Calculated minimum optical phonon frequency, elastic constant C13 and elastic constant C11 of crystals that contain antimony

Table entries give the minimum optical phonon frequency, elastic constant C13 and elastic constant C11 for 9 crystals that contain antimony. These values come from PET-OMat-S calculations carried out in UPET.

| crystal | min. optical phonon at Γ (cm⁻¹) | C13 (GPa) | C11 (GPa) |
|---|---|---|---|
| K2Mg2BiSb (P4mm) | 60.88 | 11.5 | 47 |
| YbAl2Sb2 (P-3m1) | 80.12 | 32.9 | 66 |
| In8SbAs2P5 (R3m) | 19.57 | 28.6 | 90 |
| Al4Sb3As (R3m) | 27.53 | 26.2 | 96 |
| InNi2BiSb2 (R3m) | 55.80 | 64.1 | 111 |
| ZnNiSb2 (P-3m1) | 97.27 | 50.9 | 113 |
| BSbP2 (P3m1) | 76.61 | -6.0 | 140 |
| NaFeSb2O6 (R3) | 129.70 | 13.4 | 161 |
| Li2BiSbO6 (P4/m) | -220.69 | 31.5 | 171 |

No clear trend connects the elastic constant C13 with the minimum optical phonon frequency here. The minimum optical phonon frequency ranges from -220.69 cm⁻¹ for Li2BiSbO6 to 129.70 cm⁻¹ for NaFeSb2O6. The mean minimum optical phonon frequency is -34.67 cm⁻¹ for the 3 crystals that contain bismuth. It is 71.80 cm⁻¹ for all other crystals in the table.

Imaginary phonon frequencies appear in the table with a minus sign. A structure with such a mode is not stable in its present form.